We look at 12 point defects in crystals that contain aluminium in this table. The columns hold the distance to the site's neighbours, maximum gap near the Fermi level and substitution energy. Every value was calculated with VASP using PBE.

```
crystal,crystal structure,defect,mean distance to neighbours (Å),max. gap near the Fermi level (eV),substitution energy (eV)
Al2CdTe4,I4_1/amd,"Ag-doped, cell of 28 atoms",2.780,0.562,0.91
Al5GaN6,P31m,"C-doped, cell of 36 atoms",1.970,2.873,4.45
AlGaIn2N4,I-4,"Cd-doped, cell of 32 atoms",2.225,0.702,3.46
Sc2AlInN4,C2/m,"Sr-doped, cell of 32 atoms",2.446,1.703,4.72
InAlN2,Cm,"C-doped, cell of 32 atoms",2.095,0.638,3.41
Al2AsP,P3m1,"Te-doped, +1.2% biaxial strain in the (0001) plane, cell of 36 atoms",2.710,1.689,1.51
AlInS3,R32,"Ge-doped, cell of 30 atoms",2.589,0.580,1.23
Al2O3,C2/m,"Ce-doped, cell of 30 atoms",2.186,3.822,1.91
AlBAs2,R3m,"Si-doped, cell of 28 atoms",2.480,0.289,-0.23
Al2SbAs,P3m1,"Ge-doped, cell of 36 atoms",2.471,0.247,0.56
TaAlO4,I4_1md,"Zn-doped, cell of 36 atoms",2.097,2.787,5.66
AlF3,ReO3 type,"Ti-doped, cell of 32 atoms",1.961,4.899,1.30
```

For Ti-doped AlF3 the maximum gap near the Fermi level is 4.899 eV. No crystal in the table goes above that. For Ge-doped Al2SbAs it is 0.247 eV, and none goes below. A rough rule holds in this set. A larger distance to the site's neighbours tends to come with a smaller maximum gap near the Fermi level. Treat it as a tendency only.

The trend does not hold for every pair. Compare Sr-doped Sc2AlInN4 with C-doped InAlN2. The distance to the site's neighbours of Sr-doped Sc2AlInN4 is 2.446 Å, that of C-doped InAlN2 is 2.095 Å. But the maximum gap near the Fermi level of Sr-doped Sc2AlInN4 is larger, at 1.703 eV against 0.638 eV. C-doped Al5GaN6 and Ti-doped AlF3 have nearly equal distance to the site's neighbours, 1.970 Å and 1.961 Å. Yet for C-doped Al5GaN6 the maximum gap near the Fermi level is 2.873 eV, and for Ti-doped AlF3 it is 4.899 eV. Each defect is neutral. The energy counts atoms as taken from or given to the pure elements.